Crystals that contain bismuth: volume per atom and formation energy

This entry holds the volume per atom and formation energy of 9 crystals that contain bismuth, as calculated with PBEsol in the unnamed plane-wave code.

| crystal | volume per atom (Å³) | formation energy (eV/atom) |
|---|---|---|
| BiVO4 (I4_1/a) | 12.58 | −2.0160 |
| VNiBiO6 (Cc) | 13.67 | −1.3108 |
| BiFeO3 (C2/m) | 11.39 | −1.2185 |
| KBiS2 (Imma) | 25.64 | −0.7064 |
| Th2Sn3Bi3 (R-3m) | 27.53 | −0.4462 |
| BiSb3Te5Se (Cm) | 31.08 | −0.1608 |
| InBi (R-3m) | 28.45 | 0.0541 |
| AlIn2Bi3 (P3m1) | 35.90 | 0.0824 |
| MnCrBi2 (Pnnm) | 21.51 | 0.3688 |

In most pairs of crystals, the one with the higher formation energy also has the larger volume per atom. MnCrBi2 and BiSb3Te5Se go against this tendency. MnCrBi2 has the higher formation energy (0.3688 eV/atom against −0.1608 eV/atom), yet its volume per atom is smaller (21.51 Å³ against 31.08 Å³). AlIn2Bi3 has the largest volume per atom here, at 35.90 Å³, and BiFeO3 the smallest, at 11.39 Å³. The mean volume per atom is 12.55 Å³ for the 3 crystals that contain oxygen and 28.35 Å³ for the rest.